### Calculated formation energy and maximum atomic spin moment of crystals that contain hafnium

For 14 crystals that contain hafnium we ran PBE calculations in VASP 6.6.1. The table shows the resulting formation energy and maximum atomic spin moment.

```
crystal      structure  formation energy (eV/atom)  max. spin moment of an atom (μB)
Hf6Be15Ni8       Fm-3m                       -0.41                               0.0
Hf9CrMo3As    P6_3/mmc                       -0.25                               0.0
HfCoB             Pmma                       -0.67                               0.0
Hf2FeIr5B2      P4/mbm                       -0.69                               2.9
HfNiSi            Pnma                       -0.89                               0.0
HfRuPb2O6       P4/mmm                       -1.74                               1.2
Hf2TiVS8            Pm                       -1.14                               1.0
Hf3Ni3Sb4        I-43d                       -0.56                               0.0
Hf9Co2As4       P4/mbm                       -0.73                               0.0
HfMnAl            Amm2                       -0.35                               2.3
HfMn6Ge2Sn4     P6/mmm                       -0.18                               2.2
HfNbV2O8            P2                       -2.71                               1.5
HfV6In6           Cmmm                        0.11                               0.8
Hf3CrCo5Ni3        R3m                       -0.29                               3.0
```

Sorting by maximum atomic spin moment does not bring any clear order into formation energy for this set.